The table lists 12 crystals that contain copper together with their c-axis phonon-limited resistivity at 300 K and electron–phonon coupling constant, as calculated with r2SCAN in the unnamed code. We did not calculate the mean atomic mass. It is simply worked out from the formula.

| crystal | c-axis phonon-limited resistivity at 300 K (μΩ cm) | mean atomic mass (u) | electron–phonon coupling λ |
|---|---|---|---|
| Al4Ni5Cu (P4/mmm) | 9 | 46 | 0.21 |
| AlCu3 (I4/mmm) | 5 | 54 | 0.30 |
| V3Cu2 (I4/mmm) | 61 | 56 | 0.51 |
| NiCu (P4/mmm) | 4 | 61 | 0.14 |
| Zr3Al3Cu2Pd (P-62m) | 25 | 65 | 0.25 |
| Ti2Al2Cu2PtRh (P-4m2) | 69 | 72 | 0.56 |
| Ti2Al2Cu2PdPt (P-4m2) | 86 | 72 | 0.43 |
| CuAg2 (I4/mmm) | 2 | 93 | 0.17 |
| CuRu5 (P-6m2) | 22 | 95 | 0.48 |
| In2Cu2SnSb (P-4m2) | 11 | 100 | 0.41 |
| Cu5Pt3 (R-3m) | 8 | 113 | 0.21 |
| Al4CuIr5 (P4/mmm) | 15 | 113 | 0.21 |

As a rough rule here, the larger the electron–phonon coupling constant, the higher the c-axis phonon-limited resistivity at 300 K. Compare AlCu3 with Al4CuIr5. The electron–phonon coupling constant is larger for AlCu3 (0.30 against 0.21), but the c-axis phonon-limited resistivity at 300 K of AlCu3 is lower (5 μΩ cm against 15 μΩ cm). The electron–phonon coupling constant is largest for Ti2Al2Cu2PtRh and smallest for NiCu, with values of 0.56 and 0.14.